### On the minimum direct gap and density of crystals that contain bismuth

We calculated the minimum direct gap and density of 18 crystals that contain bismuth with PBEsol, using VASP, and the results are given below.

```
crystal              minimum direct gap (eV)  density (g/cm³)
TlBiS2 (R-3m)                           0.17            7.583
K2Be2BiAs (P-6m2)                       0.21            4.105
Ge2Bi2Te3Se2 (Cm)                       0.27            6.934
LaCu2BiSe2O2 (P4mm)                     0.31            8.039
K4CdBi2 (R-3m)                          0.45            3.562
Bi2Sb2Te3S3 (Cm)                        0.53            6.576
Ba2TaBiSe6 (Fm-3m)                      0.54            6.350
AuSn2BiO6 (Pmm2)                        1.01            8.862
BiSbS3 (Pnma)                           1.13            5.937
LiZr2BiS6 (Pmm2)                        1.43            3.867
LiBiSe2 (R3m)                           1.60            5.259
TaPb2BiO6 (Pmm2)                        1.61            8.962
Li2ScBiS4 (C2/m)                        1.76            4.298
SrBiSbO6 (P312)                         1.97            6.209
Al2BiSe4 (P4/nnc)                       2.36            5.168
LiScNbBiO6 (Pm)                         2.94            5.614
GaBiO3 (R-3)                            3.01            7.534
TaBiO4 (I4_1/amd)                       3.31            8.026
```

No clear relation between density and minimum direct gap showed up in this table. LaCu2BiSe2O2 (8.039 g/cm³) and TaBiO4 (8.026 g/cm³) were close in density but far apart in minimum direct gap, at 0.31 eV and 3.31 eV.